The table below holds 9 crystals of four elements. Its columns give the Young's modulus and transverse speed of sound. The values come from calculations with rigid-ion Morse in LAMMPS.

```json
[
  {"crystal": "Zr2TiSiO8 (C2/m)", "Young's modulus (GPa)": 315.6, "transverse speed of sound (km/s)": 5.005},
  {"crystal": "SiGe2SnO8 (Immm)", "Young's modulus (GPa)": 355.9, "transverse speed of sound (km/s)": 4.862},
  {"crystal": "BaSrZr2O6 (Pmma)", "Young's modulus (GPa)": 257.6, "transverse speed of sound (km/s)": 4.218},
  {"crystal": "Sr3Ti2SnO9 (P4/mmm)", "Young's modulus (GPa)": 240.9, "transverse speed of sound (km/s)": 4.186},
  {"crystal": "Sr3ZrTiO7 (I4mm)", "Young's modulus (GPa)": 182.9, "transverse speed of sound (km/s)": 3.801},
  {"crystal": "TiGe4SnO12 (C2)", "Young's modulus (GPa)": 150.5, "transverse speed of sound (km/s)": 3.622},
  {"crystal": "MgZnGeO4 (I2_12_12_1)", "Young's modulus (GPa)": 96.1, "transverse speed of sound (km/s)": 2.831},
  {"crystal": "Zn2SiSnO6 (R-3)", "Young's modulus (GPa)": 119.5, "transverse speed of sound (km/s)": 2.727},
  {"crystal": "MgZnGeO4 (Cm)", "Young's modulus (GPa)": 72.8, "transverse speed of sound (km/s)": 2.420}
]
```

The Young's modulus and the transverse speed of sound tend to go together. A higher Young's modulus mostly comes with a higher transverse speed of sound. An exception appears with SiGe2SnO8 and Zr2TiSiO8. Of the two, SiGe2SnO8 has the higher Young's modulus: 355.9 GPa versus 315.6 GPa. Its transverse speed of sound, however, is lower: 4.862 km/s versus 5.005 km/s. The range of the Young's modulus runs from 72.8 GPa for MgZnGeO4 (Cm) to 355.9 GPa for SiGe2SnO8. The 3 crystals that contain zinc have a mean Young's modulus of 96.1 GPa. The others have a mean of 250.6 GPa.